**A table of defect formation energy and maximum atomic spin moment for point defects in crystals that contain molybdenum**

Here are 8 point defects in crystals that contain molybdenum, each with its defect formation energy and maximum atomic spin moment as calculated with rev-vdW-DF2 in VASP.

| crystal | crystal structure | defect | defect formation energy (eV) | max. spin moment of an atom (μB) |
|---|---|---|---|---|
| WMoTe3Se | P3m1 | W-on-Te antisite (site 2 of 3), cell of 24 atoms | 4.5 | 0.0 |
| WMoSeS3 | R3m | W-on-Se antisite, cell of 24 atoms | 5.6 | 1.2 |
| VMoS4 | P-6m2 | V vacancy, cell of 23 atoms | 4.7 | 0.2 |
| Mo2TeSe2S | P3m1 | Mo-on-S antisite, cell of 24 atoms | 5.3 | 1.6 |
| VMoSe2S2 | P-6m2 | V-on-Mo antisite, cell of 24 atoms | 0.1 | 0.7 |
| W3MoTeSe7 | P3m1 | Mo-on-Se antisite (site 5 of 7), cell of 36 atoms | 4.9 | 1.4 |
| WMoTe3S | P-3m1 | W vacancy, cell of 35 atoms | 2.6 | 0.0 |
| W3MoSe8 | Pmm2 | Mo-on-Se antisite (site 1 of 4), cell of 24 atoms | 5.0 | 1.4 |

Crystals with a higher defect formation energy tend to have a larger maximum atomic spin moment as well. The W-on-Te antisite in WMoTe3Se and the V-on-Mo antisite in VMoSe2S2 are an exception. The W-on-Te antisite in WMoTe3Se has a higher defect formation energy than the V-on-Mo antisite in VMoSe2S2 (4.5 eV and 0.1 eV), but a smaller maximum atomic spin moment (0.0 μB and 0.7 μB). Defect energies refer to neutral defects, with atoms exchanged with the pure elements.